All entries in the table below, the formation energy and lattice parameter a of 12 crystals of space group P4/nmm that contain copper, are results of calculations with PBE performed in GPAW.

| crystal | formation energy (eV/atom) | a (Å) |
|---|---|---|
| ZrCuPb2 | -0.04 | 4.383 |
| ZrCuSn2 | -0.33 | 4.186 |
| NaCuSe | -0.60 | 4.106 |
| TiAl4Cu | 0.03 | 4.037 |
| ZrAl2Cu | -0.33 | 4.036 |
| Cu2Sb | 0.01 | 4.035 |
| MgCuAs | -0.36 | 4.010 |
| CuGeO2 | -0.73 | 3.785 |
| ZrCuSi2 | -0.54 | 3.711 |
| NbCu | 0.14 | 3.299 |
| TaCu | 0.14 | 3.268 |
| TiCu | -0.14 | 3.128 |

Knowing the lattice parameter a of a crystal here tells us little about its formation energy, since the two do not appear to be related in any clear way. For the 4 crystals that contain zirconium, the lattice parameter a averages 4.079 Å. The other crystals in the table average 3.708 Å. Compare TiAl4Cu and MgCuAs: the lattice parameter a is 4.037 Å and 4.010 Å, nearly identical, whereas the formation energy is 0.03 eV/atom and -0.36 eV/atom.